Here we report the lattice parameter a and longitudinal speed of sound for 6 crystals of space group P3_121, all calculated with PET-OMat-S using UPET.

| crystal | a (Å) | longitudinal speed of sound (km/s) |
|---|---|---|
| SiO2 | 5.0097 | 6.183 |
| GeO2 | 5.0903 | 4.295 |
| CoPO4 | 5.0724 | 3.954 |
| CdTe | 4.6274 | 3.094 |
| Te | 4.5689 | 2.580 |
| Se | 4.5391 | 1.951 |

In most cases, a crystal whose lattice parameter a is larger also has a higher longitudinal speed of sound. The tendency does not hold for GeO2 and SiO2. Although GeO2 has a larger lattice parameter a (5.0903 Å, against 5.0097 Å for SiO2), its longitudinal speed of sound of 4.295 km/s is lower than the 6.183 km/s of SiO2.